**Overview of volume per atom, formation energy and maximum atomic spin moment in crystals that contain zinc**

This table lists the volume per atom, formation energy and maximum atomic spin moment of 13 crystals that contain zinc, as calculated with PBE in the unnamed plane-wave code.

| crystal | structure | volume per atom (Å³) | formation energy (eV/atom) | max. spin moment of an atom (μB) |
|---|---|---|---|---|
| Nd2ZnO4 | I4/mmm | 13.44 | -2.61 | 2.90 |
| SrVZnO4 | I4mm | 12.60 | -2.06 | 0.51 |
| MgZn4CuO6 | P3m1 | 12.21 | -1.44 | 0.31 |
| ZnCuSn2O6 | R3 | 11.82 | -1.25 | 0.63 |
| ZnFeNiO4 | Imma | 10.10 | -1.16 | 1.30 |
| Zn3Cu2O5 | Imm2 | 12.09 | -0.96 | 0.56 |
| ZnCrAlS4 | Imma | 18.16 | -0.91 | 2.66 |
| ZnCdCo2O4 | Cm | 13.13 | -0.87 | 2.37 |
| Zn2Cr3AlS8 | R-3m | 18.09 | -0.84 | 2.67 |
| MnZnSe2 | R3m | 24.67 | -0.54 | 4.22 |
| Pr3ZnC | Pm-3m | 24.72 | -0.19 | 1.94 |
| Zn2Fe6BN | P4/mmm | 10.90 | -0.03 | 1.55 |
| MnZn3 | Cu3Au type | 13.84 | -0.02 | 2.90 |

As a rule, a larger maximum atomic spin moment goes with a larger volume per atom in this table, though not in every case. Nd2ZnO4 and Pr3ZnC go against this tendency. The maximum atomic spin moment of Nd2ZnO4 is larger (2.90 μB against 1.94 μB), but its volume per atom is smaller (13.44 Å³ against 24.72 Å³). The 7 crystals that contain oxygen have a mean volume per atom of 12.20 Å³, the others one of 18.40 Å³.

Volumes from PBE are usually slightly larger than measured ones, which makes the densities slightly too low. As with all such calculations, the results say nothing about whether every crystal here can be made, and some are only on paper.